Calculated lattice parameter a, density and band gap for 7 crystals of space group Fm-3m that contain platinum. Method: AM05. Code: SIESTA. The mean atomic mass column comes from the formula, not from the calculations. Band gaps from AM05 are usually smaller than measured ones.

```
crystal,mean atomic mass (u),a (Å),density (g/cm³),band gap (eV)
LiPt7,171.56,7.7304,19.7,0.000
Cs2PtBr6,104.48,10.6225,5.2,1.209
Cs2PtF6,63.88,9.0450,5.2,2.740
K2PtI6,114.96,11.2474,4.8,0.190
K2PtBr6,83.63,10.3956,4.5,0.988
K2PtH6,31.04,8.1648,3.4,4.037
K2PtCl6,54.00,9.8461,3.4,1.743
```

Crystals with a larger band gap mostly have a lower mean atomic mass. Not without exceptions. One case that does not fit: Cs2PtBr6 against K2PtBr6. The band gap of Cs2PtBr6 is larger (1.209 eV against 0.988 eV). Its mean atomic mass is higher (104.48 u against 83.63 u).

Largest value of band gap is for K2PtH6 (4.037 eV). Smallest is for LiPt7 (0.000 eV). Series with one element swapped down its group: K2PtCl6 1.743 eV, K2PtBr6 0.988 eV, K2PtI6 0.190 eV. Each step lowers band gap.